## Summary of band gap, formation energy and mean nearest-neighbour distance for crystals of space group P31m that contain sulfur

Calculations with PBE+D3(BJ) in GPAW were carried out for 7 crystals of space group P31m that contain sulfur, and the resulting band gap, formation energy and mean nearest-neighbour distance are collected below.

| crystal | band gap (eV) | formation energy (eV/atom) | mean nearest-neighbour distance (Å) |
|---|---|---|---|
| Hf3Te2SeS3 | 0.00 | -1.334 | 2.63 |
| Ga6In6TeSe9S2 | 0.57 | -0.502 | 2.55 |
| Hf3SeS5 | 0.72 | -1.641 | 2.55 |
| Al4Te2SeS | 0.86 | -0.483 | 2.50 |
| Ga12TeSe6S5 | 1.02 | -0.604 | 2.43 |
| AlGa9In2Se3S9 | 1.29 | -0.678 | 2.39 |
| Al2Ga9InSe3S9 | 1.44 | -0.709 | 2.38 |

Values of the mean nearest-neighbour distance range from 2.38 Å for Al2Ga9InSe3S9 to 2.63 Å for Hf3Te2SeS3. A larger band gap mostly goes with a smaller mean nearest-neighbour distance.